Crystals of space group Pm-3m that contain carbon: bulk modulus and mean nearest-neighbour distance

For 6 crystals of space group Pm-3m that contain carbon, bulk modulus and mean nearest-neighbour distance were computed at the PBEsol level with GPAW, as listed below.

```
crystal  bulk modulus (GPa)  mean nearest-neighbour distance (Å)
Nb4C3N                325.8                                2.213
Hf3AlC                159.4                                2.399
Ta3VC4                335.5                                2.193
Ca3TeC                 49.2                                2.685
Nb3VC4                317.9                                2.192
Ca3SeC                 50.2                                2.648
```

The bulk modulus is highest for Ta3VC4 at 335.5 GPa and lowest for Ca3TeC at 49.2 GPa. A larger mean nearest-neighbour distance tends to go with a lower bulk modulus in this set. The trend breaks for Nb4C3N and Nb3VC4. Although the mean nearest-neighbour distance of Nb4C3N is larger, at 2.213 Å against 2.192 Å, its bulk modulus of 325.8 GPa is higher than the 317.9 GPa of Nb3VC4.